Calculations with WC in FLEUR MaX-R8.1 gave the net spin moments per atom of 16 crystals that contain cobalt, which are listed in the table. The crystal structures had been relaxed with PBEsol before these calculations. The column of mean atomic mass was derived from the chemical formula alone and was not calculated.

```
crystal            structure  mean atomic mass (u)  net moment per atom (μB)
GaCoCu2                 P4mm                  63.9                       0.1
CoW                     R-3m                 121.4                       0.2
TiCo3N                 Pm-3m                  47.7                       0.5
Li2MnCoO4              I-4m2                  24.0                       0.5
KCoF3       cubic perovskite                  31.0                       0.6
MnCdCoSi                P4mm                  63.6                       0.6
MnCoSn2              Heusler                  87.8                       0.7
CoNi3                 P4/mmm                  58.8                       0.9
MnCo2Pt5                Cmmm                 143.5                       1.0
Mn2Co3S2                R-3m                  50.1                       1.0
Co2Rh                  P-3m1                  73.6                       1.1
Co2PtRh                 P2/m                 104.0                       1.1
ZnFeCo2              Heusler                  59.8                       1.2
Co3Pd             Cu3Au type                  70.8                       1.4
Fe6Co4NiPt              C2/m                  68.7                       1.9
Fe3Co2Ni                P2/m                  57.3                       2.0
```

No clear connection between the net spin moment per atom and the mean atomic mass appeared in these data. Averaged over the 3 crystals that contain iron, the net spin moment per atom was 1.7 μB. For the remaining crystals the mean was 0.7 μB.